Maximum gap near the Fermi level and maximum atomic spin moment computed for point defects in crystals that contain aluminium

The maximum gap near the Fermi level and maximum atomic spin moment given below for 7 point defects in crystals that contain aluminium come from calculations with r2SCAN+D3(BJ) in VASP 6.6.1. Before the calculations, the structures were relaxed with a different method, PBE.

| crystal | crystal structure | defect | max. gap near the Fermi level (eV) | max. spin moment of an atom (μB) |
|---|---|---|---|---|
| AlH3 | Fd-3m | Al vacancy, cell of 63 atoms | 2.4 | 0.057 |
| Al3As2P | Imm2 | Al-on-As antisite, cell of 30 atoms | 0.5 | 0.171 |
| Al5GaN6 | Cm | H interstitial, cell of 37 atoms | 2.7 | 0.287 |
| Al8AsP7 | R3m | Al vacancy (site 5 of 8), cell of 47 atoms | 0.9 | 0.319 |
| CsAlBr4 | Pnma | Br interstitial, cell of 25 atoms | 3.2 | 0.468 |
| InAlN2 | P3m1 | Al vacancy, cell of 35 atoms | 0.5 | 0.508 |
| Al2GaN3 | Cm | Ga vacancy (site 2 of 2), cell of 23 atoms | 1.7 | 0.521 |

We see no clear connection between the maximum gap near the Fermi level and the maximum atomic spin moment among these crystals. Taken as a group, the 3 crystals that contain nitrogen average 0.439 μB in maximum atomic spin moment, against 0.254 μB for all other entries. Across the table, the maximum atomic spin moment ranges from 0.057 μB for the Al vacancy in AlH3 to 0.521 μB for the Ga vacancy in Al2GaN3.